**Substitution energy, density of states near the Fermi level and maximum atomic spin moment of iron-doped crystals**

This table gives calculated values of substitution energy, density of states near the Fermi level and maximum atomic spin moment for 11 iron-doped crystals. The calculations were done with PBEsol in VASP.

\begin{tabular}{lrrrrr}
\hline
crystal & crystal structure & defect & substitution energy (eV) & DOS within 0.4 eV of the Fermi level (states/eV per atom) & max. spin moment of an atom (μB) \\
\hline
ZrTi2CN2 & I4/mmm & Fe-doped, cell of 30 atoms & 3.907 & 0.37 & 3.0 \\
Sc3AlN & Pm-3m & Fe-doped, cell of 35 atoms & 2.325 & 0.55 & 2.4 \\
Ti2VN3 & I4/mmm & Fe-doped, cell of 30 atoms & 2.239 & 0.50 & 2.8 \\
NbNi3 & Pmmn & Fe-doped, cell of 32 atoms & 1.494 & 0.72 & 2.8 \\
TiCrN2 & P4/mmm & Fe-doped, cell of 32 atoms & 0.888 & 0.47 & 2.7 \\
MnS & rock salt & Fe-doped, cell of 32 atoms & 0.612 & 0.67 & 3.9 \\
Ti3MoSi4 & Pmmm & Fe-doped, −1.5\% biaxial strain in the (010) plane, cell of 32 atoms & 0.278 & 0.66 & 1.7 \\
Co & hcp & Fe-doped, cell of 36 atoms & 0.163 & 1.00 & 2.4 \\
TiAlCo2 & Heusler & Fe-doped, cell of 32 atoms & 0.126 & 0.59 & 0.5 \\
LiCo2 & P6\_3/mmc & Fe-doped, cell of 36 atoms & 0.022 & 1.00 & 2.4 \\
Ir & fcc & Fe-doped, cell of 27 atoms & -0.258 & 0.90 & 2.1 \\
\hline
\end{tabular}

The highest substitution energy in this table is that of Fe-doped ZrTi2CN2, 3.907 eV, while the lowest is that of Fe-doped Ir, -0.258 eV. There is a tendency here: the higher the density of states near the Fermi level, the lower the substitution energy. It does not hold for every pair. Compared with Fe-doped TiAlCo2, Fe-doped NbNi3 has the higher density of states near the Fermi level (0.72 states/eV per atom against 0.59 states/eV per atom), yet its substitution energy of 1.494 eV is higher than the 0.126 eV of Fe-doped TiAlCo2. Each defect is neutral, and its energy is given for atoms exchanged with the pure elements.